For 14 crystals that contain iron, maximum lasting d-shell moment and maximum instantaneous d-shell moment were computed at the PBEsol+DMFT level using w2dynamics 1.1.5 on the bands of Quantum ESPRESSO 7.5 and are summarized in the table. Crystal structures were relaxed beforehand with r2SCAN. DMFT describes the paramagnet at 600 K. The mean atomic masses listed are formula-based values, not calculation results.

```
crystal	mean atomic mass (u)	max. lasting moment of a d shell (μB)	max. instantaneous moment of a d shell (μB)
FeSi (CsCl type)	42.0	0.12	1.6
Sc2Al4FeGe2 (I4/mmm)	44.3	0.18	1.6
FeSnPb (Ima2)	127.3	2.07	2.5
FeCo4Ni4 (I4/mmm)	58.5	2.25	2.6
FePb2 (I4/mcm)	156.7	2.43	2.7
Fe2PtSi (F-43m)	83.7	2.55	2.7
AlFe2Co4Ge (P4/nmm)	55.9	2.58	2.8
GaFe2Pt (F-43m)	94.1	2.62	2.8
InFeCo2 (Heusler)	72.1	2.65	2.8
SrFeO2 (P4/mmm)	43.9	3.80	3.8
Ba2Fe2Se2Br2O (I4/mmm)	80.0	3.86	3.9
Ba2FeF6 (I4/mmm)	49.4	3.90	3.9
BaFeO3 (cubic perovskite)	48.2	3.81	4.0
CaYFe2O5 (P4/mmm)	35.6	4.10	4.2
```

CaYFe2O5 has the largest maximum lasting d-shell moment in the table (4.10 μB), and FeSi has the smallest maximum lasting d-shell moment (0.12 μB). The data show a general trend of maximum lasting d-shell moment rising with maximum instantaneous d-shell moment. For BaFeO3 and Ba2FeF6 the trend does not hold: BaFeO3 has the larger maximum instantaneous d-shell moment (4.0 μB, 3.9 μB for Ba2FeF6), and its maximum lasting d-shell moment of 3.81 μB is smaller than the 3.90 μB of Ba2FeF6. The 4 crystals that contain oxygen have a mean maximum lasting d-shell moment of 3.89 μB, against 2.13 μB for the remainder.